This section reports the minimum direct gaps of 17 crystals that contain hafnium. The values were computed at the LDA level using GPAW 26.7.0. Each crystal structure had first been relaxed using PBEsol. Unlike the other columns, the mean atomic mass comes from the formula alone.

```
crystal        structure  mean atomic mass (u)  minimum direct gap (eV)
HfSnS3              Pnma                    79                    0.786
HfO2            P2_12_12                    70                    3.586
HfO2            P4_2/nmc                    70                    4.526
HfCdO3                Cm                    68                    2.197
Sr2HfPbO6           Pmm2                    66                    1.399
CaHfSnPbO6         F-43m                    64                    3.268
Ba2HfTiO6          Fm-3m                    60                    2.368
Hf3TiO8             Immm                    59                    2.563
Sr2HfSnO6           P4/m                    57                    3.807
ZrHfO4            P2_1/m                    56                    4.090
ZrHfO4              Pban                    56                    4.233
CaHfO3              P4mm                    53                    3.928
Hf3Si3N8             P-6                    52                    2.312
Hf4Si2GeSnO16      P-4m2                    51                    3.631
HfTiO4              Cmmm                    48                    2.068
Zr3HfO8               Pm                    48                    4.296
HfSi2N4               Cc                    42                    2.003
```

The minimum direct gap ranges from 0.786 eV for HfSnS3 to 4.526 eV for HfO2 (P4_2/nmc). Knowing the minimum direct gap of a crystal in this table says little about its mean atomic mass. Among the 14 entries that contain oxygen, the mean minimum direct gap is 3.283 eV. Among the other entries, it is 1.700 eV. The minimum direct gap hardly separates HfO2 (P2_12_12) (3.586 eV) from Hf4Si2GeSnO16 (3.631 eV). The mean atomic mass does, with 70 u against 51 u.